For each of 10 crystals of space group P4/mmm, the mean nearest-neighbour distance, elastic constant C44, elastic constant C11 and Fermi velocity given in the table were obtained from LDA calculations carried out with VASP.

```
crystal  mean nearest-neighbour distance (Å)  C44 (GPa)  C11 (GPa)  mean Fermi velocity (×10⁵ m/s)
IrRu                                  2.6713     299.36        766                             7.2
NiIr3                                 2.5917     246.61        661                             4.2
NiW                                   2.6122     173.76        542                             4.4
Mn2FeNi                               2.3908     233.35        476                             2.7
Al2CoIr                               2.4812     144.49        375                             3.6
HfTi2Fe                               2.6182      49.26        284                             3.0
MnZn2Ni                               2.4771     131.24        237                             3.8
CdAg                                  2.8594      61.87        138                            14.7
InAgO                                 2.2519       0.26         91                             5.6
NaInO                                 2.2403      40.91         88                             6.2
```

The highest elastic constant C11 in the table belongs to IrRu, with 766 GPa. At the other end of the range lies NaInO, with 88 GPa. Crystals with a higher elastic constant C11 tend to have a higher elastic constant C44 as well, although the trend is not without exceptions.

An exception is NiW. Its elastic constant C11 (542 GPa) is higher than that of Mn2FeNi (476 GPa), yet its elastic constant C44, 173.76 GPa, is lower than the 233.35 GPa of Mn2FeNi. Of the crystals in the table, 3 contain iridium. Their elastic constant C11 averages 601 GPa, against 265 GPa for the others.